For this part of the report, 9 tantalum-doped crystals were calculated with rVV10 in the unnamed plane-wave code, and their change in volume per atom, substitution energy and distance to the site's neighbours are given in the table.

```
crystal     crystal structure                      defect  change in volume (%)  substitution energy (eV)  mean distance to neighbours (Å)
W3MoTeSe7                  Cm  Ta-doped, cell of 24 atoms                   0.7                    -0.600                           2.6572
W2TeSe3                  Imm2  Ta-doped, cell of 24 atoms                   0.5                    -0.902                           2.6126
TiSe2                    R-3m  Ta-doped, cell of 36 atoms                   0.2                     0.940                           2.6081
NbS2                CdI2 type  Ta-doped, cell of 27 atoms                   0.1                    -0.081                           2.4794
NbS3                      P-1  Ta-doped, cell of 32 atoms                  -0.1                     0.234                           2.5802
Zr2TiWTe8                 P-1  Ta-doped, cell of 36 atoms                  -0.3                     1.524                           2.8748
ZrHf3S8                 P-3m1  Ta-doped, cell of 36 atoms                  -1.1                     2.130                           2.5151
Zr2TiSe4S2               P3m1  Ta-doped, cell of 36 atoms                  -1.3                     1.667                           2.6360
InSe                 P6_3/mmc  Ta-doped, cell of 32 atoms                  -1.6                     4.343                           2.5870
```

- Crystals with a higher substitution energy tended to have a smaller change in volume per atom.
- An exception to this was Ta-doped W3MoTeSe7: its substitution energy (-0.600 eV) was higher than that of Ta-doped W2TeSe3 (-0.902 eV), but its change in volume per atom (0.7 %) was larger than that of Ta-doped W2TeSe3 (0.5 %).
- Ta-doped W3MoTeSe7 came out with the largest change in volume per atom, 0.7 %, and Ta-doped InSe with the smallest change in volume per atom, -1.6 %.
- Splitting the table into the 3 crystals that contain tellurium and the rest gave a mean change in volume per atom of 0.3 % for the first group and -0.6 % for the second.